### Fermi velocity and density of states near the Fermi level of crystals of space group P4/mmm

The table below lists the Fermi velocity and density of states near the Fermi level of 9 crystals of space group P4/mmm, calculated with LAK in VASP 6.6.1. All structures were relaxed with PBE before these calculations were carried out. Unlike the other columns, the mean atomic mass is taken from the formula rather than from the calculations.

```
crystal,mean atomic mass (u),mean Fermi velocity (×10⁵ m/s),DOS within 0.2 eV of the Fermi level (states/eV per atom)
Ni2SiGe,54.53,5.0,0.549
TiTaRu2,107.74,3.3,0.664
NiRu,79.88,4.2,1.182
Ti2CN,30.44,6.4,0.297
Al2RhRu,64.49,7.4,0.308
Al2RhMo,63.21,6.1,0.540
Al2NiRh,53.89,5.1,0.524
PtW,189.46,4.8,0.729
NaHgCl2,73.62,6.4,0.262
```

A higher density of states near the Fermi level mostly goes together with a lower Fermi velocity in this table. Exceptions exist, such as Al2RhRu compared with NaHgCl2. The density of states near the Fermi level of Al2RhRu (0.308 states/eV per atom) is higher than that of NaHgCl2 (0.262 states/eV per atom), but its Fermi velocity (7.4 ×10⁵ m/s) is higher than 6.4 ×10⁵ m/s. The 3 crystals that contain aluminium have a mean Fermi velocity of 6.2 ×10⁵ m/s. For the remaining crystals it is 5.0 ×10⁵ m/s. The lowest Fermi velocity is obtained for TiTaRu2 (3.3 ×10⁵ m/s) and the highest Fermi velocity for Al2RhRu (7.4 ×10⁵ m/s).